# Band gaps of crystals that contain magnesium

Below are 9 crystals that contain magnesium. Their band gaps were calculated with PBE. The program was FLEUR. The structures used here come from an earlier relaxation with PBEsol. Note the difference between the columns. The mean atomic mass follows from the formula, not from the calculations.

```
crystal,structure,band gap (eV),mean atomic mass (u)
MgZr2Hf,Pmm2,0.00,96.31
MgTlGe,P6_3mc,0.00,100.44
Mg2Sn,P6_3/mmc,0.00,55.77
MgZn2CdTe4,P3m1,1.00,97.23
MgSiN2,R3m,1.60,20.10
MgTe,P6_422,1.76,75.95
Mg3ZnO4,P4/mmm,2.66,25.29
CaMg3H8,Immm,2.75,10.09
MgO,Pm-3n,2.96,20.15
```

MgSiN2 (20.10 u) and MgO (20.15 u) are close in mean atomic mass. In band gap they are far apart, at 1.60 eV and 2.96 eV. Crystals with a higher mean atomic mass mostly have a smaller band gap.

The tendency does not hold for MgZn2CdTe4 and Mg2Sn. The mean atomic mass of MgZn2CdTe4 is 97.23 u, that of Mg2Sn is 55.77 u. The band gap of MgZn2CdTe4 is 1.00 eV, that of Mg2Sn is 0.00 eV, so it is larger for MgZn2CdTe4. Mg3ZnO4 and MgSiN2 are another exception. Mg3ZnO4 has the higher mean atomic mass, with 25.29 u against 20.10 u. Yet its band gap of 2.66 eV is larger than that of MgSiN2, which is 1.60 eV.